Crystals that contain silicon and their calculated elastic constant C33 and longitudinal speed of sound

Gathered in the table are 12 crystals that contain silicon, together with their elastic constant C33 and longitudinal speed of sound as calculated with SevenNet 0.13.0 using SevenNet-0.

| crystal | C33 (GPa) | longitudinal speed of sound (km/s) |
|---|---|---|
| SiO2 (P4_2/mnm) | 707.3 | 11.9 |
| HfSiGeSnO8 (I-4m2) | 434.7 | 6.9 |
| NbSi5C6 (P3m1) | 392.8 | 9.4 |
| NbSi2BiO8 (I-4m2) | 370.6 | 6.7 |
| Zr2Cr2SiC3 (P3m1) | 294.6 | 7.4 |
| ZrCoRuSi2 (I-4m2) | 290.9 | 5.9 |
| Nb2SiC (R-3m) | 289.6 | 6.5 |
| ZrCoNiSi2 (I-4m2) | 261.6 | 6.1 |
| CoNi2RuSi8 (R3m) | 200.7 | 5.9 |
| ZrSiS4 (I4_1/amd) | 187.8 | 5.8 |
| Si5Sn2Pb (P-42m) | 69.5 | 4.2 |
| Li2HgSiTe4 (I-42m) | 27.9 | 2.7 |

Taken together, the entries show the elastic constant C33 growing with the longitudinal speed of sound in most cases, so that a higher longitudinal speed of sound mostly goes with a higher elastic constant C33. One pair that goes against it is ZrCoNiSi2 and ZrCoRuSi2. Although ZrCoNiSi2 has the higher longitudinal speed of sound, 6.1 km/s compared with 5.9 km/s, its elastic constant C33 of 261.6 GPa is lower than the 290.9 GPa of ZrCoRuSi2. A mean longitudinal speed of sound of 8.5 km/s is found for the 3 crystals that contain oxygen, whereas the others reach an average of 6.0 km/s.